**Calculated formation energy and mean nearest-neighbour distance for crystals of space group Imm2**

We calculate the formation energy and mean nearest-neighbour distance of 16 crystals of space group Imm2 with PBEsol in VASP and collect the values in the table below. Unlike the other columns, the mean atomic mass follows directly from the formula. Calculations of this kind do not show whether all of these crystals can be made, and some of them exist only on paper.

```
crystal	formation energy (eV/atom)	mean atomic mass (u)	mean nearest-neighbour distance (Å)
MgZn3O4	-1.76	36	1.980
Ga7As2P3N2	-0.24	54	2.230
Nb2GeS	-0.77	73	2.523
HfTiTaN3	-1.69	75	2.158
TaNb2P3	-1.07	77	2.516
SrEuSiGe3	-0.55	81	2.662
W2MoN3	-0.39	84	2.156
Ga3In2Sb3P2	-0.16	87	2.489
GaInBSb3	0.24	93	2.528
Sc2Sb2Te4SeS	-0.46	95	2.858
Ga2Sb2Te4SeS	-0.10	100	2.855
PdRu3	0.17	102	2.623
NaLi2Lu3Rh3Sb3	-0.74	103	2.803
Cu2SnTe3	-0.10	105	2.587
GeBi2Te2Se2	-0.13	129	2.765
Sr4Au4Bi2AsP	-0.78	139	2.858
```

The table shows a tendency for the mean nearest-neighbour distance to increase with the mean atomic mass. W2MoN3 breaks the pattern relative to Nb2GeS. Its mean atomic mass is higher (84 u against 73 u), and still its mean nearest-neighbour distance is smaller (2.156 Å against 2.523 Å). Likewise, Cu2SnTe3 shows a higher mean atomic mass than Sc2Sb2Te4SeS (105 u versus 95 u) and still has a mean nearest-neighbour distance (2.587 Å) that is smaller than that of Sc2Sb2Te4SeS (2.858 Å).